# Results for crystals that contain molybdenum: formation energy and mean nearest-neighbour distance

The following table gives calculated values for 21 crystals that contain molybdenum: the formation energy and mean nearest-neighbour distance, obtained with PBEsol in VASP 6.6.1.

```
crystal	structure	formation energy (eV/atom)	mean nearest-neighbour distance (Å)
NiMo2	I4/mmm	0.215	2.63
TaNbMoC2	R3m	-0.499	2.15
CrMoN2	R-3m	-0.440	2.07
NaMoO3	cubic perovskite	-2.130	2.09
Al3Mo	I4/mmm	-0.254	2.67
Li5MoAs2N	P4/mmm	-0.517	2.20
WMoSn2S8	Pmm2	-0.370	2.43
Ta3WMo3	R3m	-0.145	2.73
NbWMo2Ge8	Pmmm	-0.223	2.69
Al2Mo	P6/mmm	-0.131	2.58
HfTi2MoN4	Pmm2	-1.541	2.13
VMo4Si10	I4/mmm	-0.589	2.57
NiMoSi2	P2_1	-0.453	2.37
Pd5Mo	P-62m	-0.084	2.72
RuWMoO9	P4mm	-1.654	1.88
Ti2WMoC2	P3m1	-0.514	2.10
Ti2TaNbMo2Si12	C2	-0.627	2.53
Ta2NbWMo2C3N3	Cm	-0.639	2.16
TiMo3N4	C2/m	-0.941	2.13
NbMo3N4	P-3m1	-0.781	2.17
TiMo2CN2	P-6m2	-0.928	2.15
```

On the whole, the mean nearest-neighbour distance and the formation energy rise together: where the mean nearest-neighbour distance is larger, the formation energy is mostly higher too. The trend does not hold for NbMo3N4 and CrMoN2. Although NbMo3N4 has the larger mean nearest-neighbour distance, 2.17 Å compared with 2.07 Å, its formation energy of −0.781 eV/atom is lower than that of CrMoN2, −0.440 eV/atom. Ti2TaNbMo2Si12 and TaNbMoC2 also go against the tendency. The mean nearest-neighbour distance of Ti2TaNbMo2Si12 is larger, 2.53 Å compared with 2.15 Å, but its formation energy is lower, with −0.627 eV/atom against −0.499 eV/atom for TaNbMoC2. CrMoN2 and NaMoO3 almost share a mean nearest-neighbour distance (2.07 Å, 2.09 Å), while their formation energy values, −0.440 eV/atom and −2.130 eV/atom, lie clearly apart. The formation energy ranges from −2.130 eV/atom for NaMoO3 to 0.215 eV/atom for NiMo2.